### The c-axis Drude plasma energy and basal-plane product of resistivity and mean free path of crystals of space group P4/mmm

We calculated the c-axis Drude plasma energy and basal-plane product of resistivity and mean free path for 6 crystals of space group P4/mmm with r2SCAN in VASP, and the results are listed below. Keep in mind that the structures were first relaxed with PBEsol, and only then were the values calculated with another method. One column is different from the rest: the mean atomic mass follows from the formula and is not a calculated result.

| crystal | c-axis Drude plasma energy (eV) | mean atomic mass (u) | basal-plane product of resistivity and mean free path (×10⁻¹⁶ Ω m²) |
|---|---|---|---|
| RhRu | 9.8 | 101.99 | 3.8 |
| PtIr | 9.2 | 193.65 | 4.2 |
| AlIn | 13.1 | 70.90 | 6.2 |
| TiTaCN | 7.7 | 63.71 | 7.1 |
| ZrTaCN | 8.3 | 74.55 | 7.8 |
| AuPd | 6.3 | 151.69 | 8.4 |

The c-axis Drude plasma energy runs from 6.3 eV for AuPd up to 13.1 eV for AlIn. Crystals with a higher c-axis Drude plasma energy mostly have a smaller basal-plane product of resistivity and mean free path. The trend is not followed by AlIn and RhRu. The c-axis Drude plasma energy of AlIn is higher (13.1 eV, against 9.8 eV for RhRu), while the basal-plane product of resistivity and mean free path of AlIn, at 6.2 ×10⁻¹⁶ Ω m², is larger than the 3.8 ×10⁻¹⁶ Ω m² of RhRu.